**Crystals of space group I-4m2: isotopically pure lattice thermal conductivity at 300 K, band gap and transverse speed of sound**

We use VASP 6.6.1 with PBEsol to calculate the isotopically pure lattice thermal conductivity at 300 K, band gap and transverse speed of sound of 15 crystals of space group I-4m2. The table shows the results.

| crystal | lattice thermal conductivity at 300 K, single isotopes (W/(m K)) | band gap (eV) | transverse speed of sound (km/s) |
|---|---|---|---|
| MgZn2SeS2 | 13 | 1.93 | 2.6 |
| MgZn2Se3 | 13 | 1.57 | 2.2 |
| Zn2CdS3 | 14 | 1.56 | 2.5 |
| Mg2Zn2CdTe5 | 6 | 1.33 | 1.8 |
| Al3As2P | 44 | 1.33 | 3.6 |
| Al2GaAs2P | 28 | 1.29 | 3.3 |
| B3PN2 | 217 | 1.11 | 8.7 |
| Al2InSbAs2 | 20 | 0.62 | 2.6 |
| AlGa2Sb2P | 17 | 0.43 | 2.7 |
| GaIn2AsP2 | 19 | 0.38 | 2.6 |
| Al2GaSb2As | 21 | 0.36 | 2.7 |
| GaB2P3 | 86 | 0.36 | 5.3 |
| Al2InSb2As | 10 | 0.34 | 2.4 |
| Al2InP2N | 14 | 0.32 | 3.4 |
| AlIn2As3 | 15 | 0.27 | 2.4 |

At 8.7 km/s, the transverse speed of sound of B3PN2 is the highest transverse speed of sound in the table. The lowest transverse speed of sound belongs to Mg2Zn2CdTe5, with 1.8 km/s. The isotopically pure lattice thermal conductivity at 300 K and the transverse speed of sound mostly rise together: a higher isotopically pure lattice thermal conductivity at 300 K usually comes with a higher transverse speed of sound. Compared with Al2InP2N, Al2InSbAs2 goes against the trend. It has a higher isotopically pure lattice thermal conductivity at 300 K, 20 W/(m K) instead of 14 W/(m K), and still its transverse speed of sound of 2.6 km/s is lower than the 3.4 km/s of Al2InP2N. For the transverse speed of sound, we find a mean of 4.2 km/s among the 7 crystals that contain phosphorus and a mean of 2.4 km/s among the others.